Table of work function and density of states near the Fermi level: films that contain nickel

Listed below are work function and density of states near the Fermi level of 7 films that contain nickel. All values were calculated with PBEsol using VASP. Before these calculations, all structures had been relaxed with PBE.

\begin{tabular}{lrrrr}
\hline
crystal & crystal structure & film & work function (eV) & DOS within 0.2 eV of the Fermi level (states/eV per atom) \\
\hline
NiMo(101) & P4/nmm & 10.9 Å & 4.934 & 1.3 \\
NiRu2Si6(100) & Immm & 7.7 Å & 4.932 & 0.4 \\
NiIrRu2Ge2(001) & P-4m2 & 6.2 Å & 4.605 & 1.4 \\
NiPdGe(001) & P4/nmm & 12.6 Å & 4.469 & 0.2 \\
In3NiAg(11-20) & P3m1 & 9.3 Å & 4.319 & 0.5 \\
NiPdSiGe(010) & Pmc2\_1 & 6.1 Å & 4.281 & 0.5 \\
BaNi2As2(010) & C2/m & 8.4 Å & 3.876 & 0.7 \\
\hline
\end{tabular}

The largest work function is that of NiMo(101), at 4.934 eV, and the smallest is that of BaNi2As2(010), at 3.876 eV. No clear link between work function and density of states near the Fermi level appears here. NiMo(101) and NiRu2Si6(100) have nearly the same work function, 4.934 eV and 4.932 eV, but clearly different densities of states near the Fermi level, 1.3 states/eV per atom and 0.4 states/eV per atom.